For 6 crystals of space group Pmmn, the lattice parameter a and density were calculated with r2SCAN+D3(BJ)-ATM, using the unnamed plane-wave code, and are collected in the following table. The mean atomic mass is listed for reference. It follows from the formula and is not a result of the calculations.

\begin{tabular}{lrrr}
\hline
crystal & mean atomic mass (u) & a (Å) & density (g/cm³) \\
\hline
Ag3Sn & 110.6 & 4.7973 & 9.90 \\
CaCu2O3 & 35.9 & 4.0636 & 4.97 \\
ZrHfO4 & 55.6 & 3.5831 & 8.30 \\
V2O5 & 26.0 & 3.5352 & 3.45 \\
WMoSe4 & 99.3 & 3.3053 & 7.93 \\
HfTiN2 & 63.6 & 3.0449 & 10.04 \\
\hline
\end{tabular}

No clear relation between the density and the lattice parameter a can be seen in this table. The density is almost equal for Ag3Sn (9.90 g/cm³) and HfTiN2 (10.04 g/cm³), whereas the lattice parameter a differs clearly, at 4.7973 Å against 3.0449 Å.